# Memo on work function, band gap and surface energy of films that contain arsenic

The work function, band gap and surface energy of 20 films that contain arsenic are tabulated below. I obtained them from calculations with PBEsol, carried out in GPAW 26.7.0.

| crystal | crystal structure | film | work function (eV) | band gap (eV) | surface energy (J/m²) |
|---|---|---|---|---|---|
| Ta2AsP(010) | Imm2 | 10.2 Å | 4.741 | 0.000 | 2.8 |
| TiAs(11-20) | NiAs type | 5.4 Å | 4.245 | 0.000 | 1.7 |
| MoAs2(100) | I4/mmm | 6.7 Å | 4.492 | 0.000 | 0.9 |
| RhAs2(001) | P2_1/c | 8.4 Å | 4.903 | 0.000 | 1.2 |
| SnAs(110) | rock salt | 8.1 Å | 4.836 | 0.000 | 0.6 |
| CoCuSbAs(11-20) | P3m1 | 7.6 Å | 4.697 | 0.000 | 0.9 |
| AlAs(001) | rock salt | 13.1 Å | 4.761 | 0.000 | 0.5 |
| NiRhAs(100) | P4/nmm | 7.1 Å | 4.875 | 0.000 | 1.8 |
| Al2BiAs(11-20) | R3m | 6.4 Å | 4.782 | 0.000 | 0.6 |
| NbMnAs2(11-20) | P-3m1 | 3.4 Å | 4.994 | 0.000 | 1.2 |
| BaCu2As2(101) | I4/mmm | 3.9 Å | 4.398 | 0.000 | 0.8 |
| NbSiAs(100) | P4/nmm | 13.9 Å | 4.471 | 0.000 | 2.1 |
| Al2GaAs3(001) | Immm | 5.6 Å | 4.702 | 0.000 | 1.1 |
| Ti2AlPt2As(100) | Pmn2_1 | 7.7 Å | 4.354 | 0.000 | 2.0 |
| ZrHfAs4(100) | Pmn2_1 | 3.7 Å | 4.541 | 0.000 | 1.1 |
| Ru2AsP(010) | Pmn2_1 | 11.2 Å | 4.668 | 0.000 | 2.1 |
| Cu2As(100) | P4/nmm | 9.4 Å | 4.894 | 0.000 | 1.0 |
| TiWAsP(010) | Imm2 | 8.3 Å | 4.563 | 0.000 | 2.4 |
| TaNbAs2(010) | Imm2 | 6.9 Å | 4.804 | 0.000 | 2.5 |
| NiAs(11-20) | NiAs type | 7.2 Å | 4.989 | 0.000 | 1.2 |

- I see no clear relation between work function and surface energy in this table.
- Ta2AsP(010) has the highest surface energy in the table, at 2.8 J/m², and AlAs(001) the lowest surface energy, at 0.5 J/m².
- A close match in work function does not mean a close match in surface energy. ZrHfAs4(100) (4.541 eV) and TiWAsP(010) (4.563 eV) show this, with surface energies of 1.1 J/m² and 2.4 J/m².
- Mean surface energy: 2.4 J/m² for the 3 crystals that contain phosphorus, 1.2 J/m² for the others.